The maximum atomic spin moment, volume per atom and density of 6 crystals that contain copper in this table come from LDA calculations in CP2K 2026.2. Unlike the other columns, mean atomic mass needs no calculation beyond the formula.

| crystal | structure | max. spin moment of an atom (μB) | volume per atom (Å³) | density (g/cm³) | mean atomic mass (u) |
|---|---|---|---|---|---|
| Na4CuO3 | Cc | 0.451 | 13.4 | 3.14 | 25 |
| Cr2AlCuS6 | R3 | 2.597 | 15.9 | 4.03 | 39 |
| AlCuSnO4 | Imma | 0.000 | 10.8 | 6.03 | 39 |
| CuSnO3 | R-3 | 0.606 | 10.9 | 7.00 | 46 |
| NiCu | CsCl type | 0.166 | 10.5 | 9.63 | 61 |
| Cr2AlCuSe6 | R3 | 2.921 | 18.6 | 5.97 | 67 |

A smaller volume per atom is mostly found in crystals whose density is higher. Cr2AlCuSe6 does not fit this trend. Its density is higher than that of Na4CuO3 (5.97 g/cm³ against 3.14 g/cm³), yet its volume per atom is larger (18.6 Å³ against 13.4 Å³).

Although the atoms of Cr2AlCuSe6 take up more room than those of Na4CuO3, Cr2AlCuSe6 is denser. The reason is mean atomic mass: 67 u for Cr2AlCuSe6, 25 u for Na4CuO3. A similar density need not mean a similar volume per atom. AlCuSnO4 has 6.03 g/cm³ and 10.8 Å³, Cr2AlCuSe6 has 5.97 g/cm³ and 18.6 Å³. The density is highest for NiCu, at 9.63 g/cm³, and lowest for Na4CuO3, at 3.14 g/cm³.